# The defect formation energy and density of states near the Fermi level of point defects in crystals that contain nickel

This table holds calculated values, not measured ones: the defect formation energy and density of states near the Fermi level of 12 point defects in crystals that contain nickel, obtained with PBEsol in VASP.

| crystal | crystal structure | defect | defect formation energy (eV) | DOS within 0.4 eV of the Fermi level (states/eV per atom) |
|---|---|---|---|---|
| Al4NiPt3 | R3 | B interstitial, −0.5% biaxial strain in the (0001) plane, cell of 33 atoms | 2.11 | 0.196 |
| CoNiSi4 | P4/mmm | Co vacancy, cell of 23 atoms | 3.25 | 0.231 |
| Ni2Pd3PtSi3 | Amm2 | Si-on-Ni antisite, cell of 36 atoms | 2.38 | 0.238 |
| Ni3PtSi4 | R3 | Si-on-Pt antisite, cell of 32 atoms | 2.67 | 0.367 |
| NaNiO2 | C2/m | H interstitial, cell of 37 atoms | 0.09 | 0.370 |
| TiAl4Ni | Amm2 | Al-on-Ni antisite, cell of 36 atoms | 0.79 | 0.430 |
| Li2InNi | F-43m | Ni-on-Li antisite (next to 4 In and 4 Li), cell of 32 atoms | 0.28 | 0.444 |
| Ni4As3Se5 | R3 | As-on-Ni antisite (next to 3 As and 3 Se), cell of 24 atoms | 1.71 | 0.501 |
| HfNi4As2 | P4_2/mnm | Hf-on-Ni antisite, cell of 28 atoms | 0.40 | 0.627 |
| MnFeCoNi5 | P4/mmm | Co vacancy, cell of 31 atoms | 1.93 | 0.956 |
| CoNiCu | I4mm | Ni-on-Co antisite, cell of 27 atoms | -0.10 | 1.037 |
| Ni7Ag | Fm-3m | Ag-on-Ni antisite (next to 2 Ag and 10 Ni), cell of 32 atoms | -0.44 | 1.505 |

I find the highest defect formation energy for the Co vacancy in CoNiSi4, 3.25 eV, and the lowest for the Ag-on-Ni antisite in Ni7Ag, -0.44 eV. As a tendency, the defect formation energy falls as the density of states near the Fermi level rises in this table.

The Co vacancy in MnFeCoNi5 and the H interstitial in NaNiO2 go against this: with 0.956 states/eV per atom against 0.370 states/eV per atom, the Co vacancy in MnFeCoNi5 has the higher density of states near the Fermi level, while its defect formation energy (1.93 eV) is higher than that of the H interstitial in NaNiO2 (0.09 eV). Compare the Si-on-Pt antisite in Ni3PtSi4 with the H interstitial in NaNiO2. With 0.367 states/eV per atom and 0.370 states/eV per atom, the two are almost alike in density of states near the Fermi level, yet the defect formation energy is 2.67 eV for the Si-on-Pt antisite in Ni3PtSi4 and 0.09 eV for the H interstitial in NaNiO2. All defects here are neutral. Their energies refer to atoms exchanged with the pure elements.